This data set lists the electron–phonon coupling constant, phonon-limited resistivity at 300 K and elastic constant C11 of 6 crystals of space group F-43m that contain molybdenum, all calculated with r2SCAN in the unnamed plane-wave code.

| crystal | electron–phonon coupling λ | resistivity from phonons at 300 K (μΩ cm) | C11 (GPa) |
|---|---|---|---|
| TiNbRuMo | 0.531 | 17.2 | 403 |
| TaWMo2 | 0.244 | 5.3 | 468 |
| AlCuWMo | 0.360 | 14.0 | 229 |
| TiNiWMo | 0.899 | 50.3 | 306 |
| TiNbRhMo | 0.277 | 16.3 | 397 |
| TaRuWMo | 1.024 | 46.3 | 465 |

Knowing the elastic constant C11 of a crystal in this set does not tell you much about its phonon-limited resistivity at 300 K. The elastic constant C11 ranges from 229 GPa for AlCuWMo to 468 GPa for TaWMo2. With an elastic constant C11 of 468 GPa for TaWMo2 and 465 GPa for TaRuWMo, the two are close in this respect. Their phonon-limited resistivity at 300 K, however, differs clearly, at 5.3 μΩ cm against 46.3 μΩ cm.